Crystals of space group P4mm that contain oxygen and their calculated minimum optical phonon frequency, lattice parameter a and maximum zone-centre phonon frequency without LO shift

The table lists the minimum optical phonon frequency, lattice parameter a and maximum zone-centre phonon frequency without LO shift of 9 crystals of space group P4mm that contain oxygen, as calculated with rev-vdW-DF2 in VASP.

```
crystal  min. optical phonon at Γ (cm⁻¹)   a (Å)  max. phonon at Γ, no LO shift (cm⁻¹)
CdPbO2                             105.5  4.2629                                   464
PbZrO3                             −54.1  4.1456                                   548
HfPbO3                             −50.1  4.1233                                   561
SnPbO3                             −59.9  4.1024                                   635
PtGeO2                             −67.8  3.9253                                   599
PbTiO3                              89.2  3.9016                                   644
MgSnO2                             195.8  3.8902                                   599
ZnSn3O4                             30.0  3.8688                                   540
GePbO2                              47.4  3.7822                                   429
```

- Knowing the lattice parameter a of a crystal in this table gives no clear indication of its minimum optical phonon frequency.
- Although the lattice parameter a of PbTiO3 (3.9016 Å) is close to that of MgSnO2 (3.8902 Å), their minimum optical phonon frequency differs clearly: 89.2 cm⁻¹ against 195.8 cm⁻¹.
- The 6 crystals that contain lead have a mean lattice parameter a of 4.0530 Å, while the others have a mean of 3.8948 Å.

Where the table gives a negative phonon frequency, the frequency is in fact imaginary. This means the structure cannot be regarded as stable in this form.